Take 10 crystals of three elements. Their net spin moments per atom were worked out with LDA in CP2K, and that is what the table shows. The geometries used here come from an earlier relaxation with rev-vdW-DF2. The mean atomic mass column is different from the others, since it comes straight from the formula rather than from any calculation.

```
crystal           mean atomic mass (u)  net moment per atom (μB)
NiH2O2 (C2/m)                     18.5                     0.000
CrSbO3 (P4mm)                     44.4                     0.000
Mn2Sb2O5 (P-3m1)                  48.2                     1.105
NiIBr (R3m)                       88.5                     0.665
MnNiTe2 (R3m)                     92.2                     0.863
CrCuTe2 (P-4m2)                   92.7                     0.750
CrPTe3 (C2/m)                     93.2                     0.549
VCrTe4 (P-6m2)                   102.2                     0.139
VMnTe4 (P-6m2)                   102.7                     0.569
MnBiTe3 (C2/m)                   129.3                     0.000
```

If you try to line up the net spin moments per atom against the mean atomic masses, no clear pattern comes out for these crystals.